### Table of work function, mean nearest-neighbour distance, density of states near the Fermi level and surface energy for films with (001) faces

Calculations with PBEsol in VASP 6.6.1 gave the work function, mean nearest-neighbour distance, density of states near the Fermi level and surface energy of 10 films with (001) faces, which are collected in this table.

```json
[
  {"crystal": "Ti3CN2(001)", "crystal structure": "I4/mmm", "film": "19.1 Å", "work function (eV)": 3.050, "mean nearest-neighbour distance (Å)": 2.088, "DOS within 0.2 eV of the Fermi level (states/eV per atom)": 0.3, "surface energy (J/m²)": 1.327},
  {"crystal": "Ti2N(001)", "crystal structure": "I4_1/amd", "film": "13.2 Å", "work function (eV)": 3.636, "mean nearest-neighbour distance (Å)": 2.037, "DOS within 0.2 eV of the Fermi level (states/eV per atom)": 0.6, "surface energy (J/m²)": 2.163},
  {"crystal": "Pd(001)", "crystal structure": "fcc", "film": "11.6 Å", "work function (eV)": 5.231, "mean nearest-neighbour distance (Å)": 2.723, "DOS within 0.2 eV of the Fermi level (states/eV per atom)": 2.1, "surface energy (J/m²)": 1.893},
  {"crystal": "Al2Ni(001)", "crystal structure": "Immm", "film": "8.0 Å", "work function (eV)": 4.190, "mean nearest-neighbour distance (Å)": 2.543, "DOS within 0.2 eV of the Fermi level (states/eV per atom)": 0.5, "surface energy (J/m²)": 1.680},
  {"crystal": "Fe2Co3(001)", "crystal structure": "C2/m", "film": "11.9 Å", "work function (eV)": 4.444, "mean nearest-neighbour distance (Å)": 2.394, "DOS within 0.2 eV of the Fermi level (states/eV per atom)": 1.1, "surface energy (J/m²)": 2.989},
  {"crystal": "TiN(001)", "crystal structure": "rock salt", "film": "6.3 Å", "work function (eV)": 2.963, "mean nearest-neighbour distance (Å)": 2.042, "DOS within 0.2 eV of the Fermi level (states/eV per atom)": 0.4, "surface energy (J/m²)": 1.461},
  {"crystal": "Sr2VO4(001)", "crystal structure": "I4/mmm", "film": "18.8 Å", "work function (eV)": 1.857, "mean nearest-neighbour distance (Å)": 2.096, "DOS within 0.2 eV of the Fermi level (states/eV per atom)": 0.3, "surface energy (J/m²)": 0.673},
  {"crystal": "FeB4(001)", "crystal structure": "Pnnm", "film": "9.0 Å", "work function (eV)": 5.424, "mean nearest-neighbour distance (Å)": 1.736, "DOS within 0.2 eV of the Fermi level (states/eV per atom)": 0.3, "surface energy (J/m²)": 2.848},
  {"crystal": "VC(001)", "crystal structure": "rock salt", "film": "18.5 Å", "work function (eV)": 4.344, "mean nearest-neighbour distance (Å)": 2.020, "DOS within 0.2 eV of the Fermi level (states/eV per atom)": 0.5, "surface energy (J/m²)": 1.476},
  {"crystal": "Al2CoPt(001)", "crystal structure": "P2_1", "film": "9.4 Å", "work function (eV)": 4.671, "mean nearest-neighbour distance (Å)": 2.417, "DOS within 0.2 eV of the Fermi level (states/eV per atom)": 0.6, "surface energy (J/m²)": 2.398}
]
```

Crystals with a larger work function mostly had a higher surface energy as well. One counterexample was Pd(001), whose work function of 5.231 eV was larger than that of Fe2Co3(001), at 4.444 eV. Its surface energy, 1.893 J/m², was nevertheless lower than the 2.989 J/m² found for Fe2Co3(001). Of the crystals in the table, Fe2Co3(001) had the highest surface energy, at 2.989 J/m², and Sr2VO4(001) the lowest, at 0.673 J/m².